The following table gives calculated values for the work function, density of states near the Fermi level and net spin moment per atom of 6 films that contain selenium. All values come from r2SCAN calculations performed in VASP. The crystal structures used in these calculations had previously been relaxed with PBEsol.

| crystal | crystal structure | film | work function (eV) | DOS within 0.2 eV of the Fermi level (states/eV per atom) | net moment per atom (μB) |
|---|---|---|---|---|---|
| Ba2TiMnSe5S(10-10) | – | 12 Å, S at the surface | 4.07 | 0.195 | 0.29 |
| Ba2TiMnSe6(10-10) | P-3m1 | 6.0 Å | 4.09 | 0.283 | 0.27 |
| Cr3Se4(001) | C2/m | 16.8 Å | 4.99 | 0.262 | 1.43 |
| Cr5Se4O6(001) | – | 7 Å, Se at the surface | 5.11 | 0.411 | 0.76 |
| V5Se2O8(100) | – | 11 Å, Se at the surface | 5.44 | 0.361 | 0.38 |
| Ce2SeO2(0001) | – | 12 Å, Se at the surface | 5.69 | 0.552 | 0.40 |

Among the crystals in the table, Ce2SeO2(0001) has the highest density of states near the Fermi level, at 0.552 states/eV per atom, while Ba2TiMnSe5S(10-10) has the lowest, at 0.195 states/eV per atom. As a rule, those crystals whose density of states near the Fermi level is higher also have a work function that is larger. Not every pair follows the trend. Ba2TiMnSe6(10-10), whose density of states near the Fermi level is higher than that of Cr3Se4(001) (0.283 states/eV per atom versus 0.262 states/eV per atom), has a work function of 4.09 eV, which is smaller than the 4.99 eV found for Cr3Se4(001).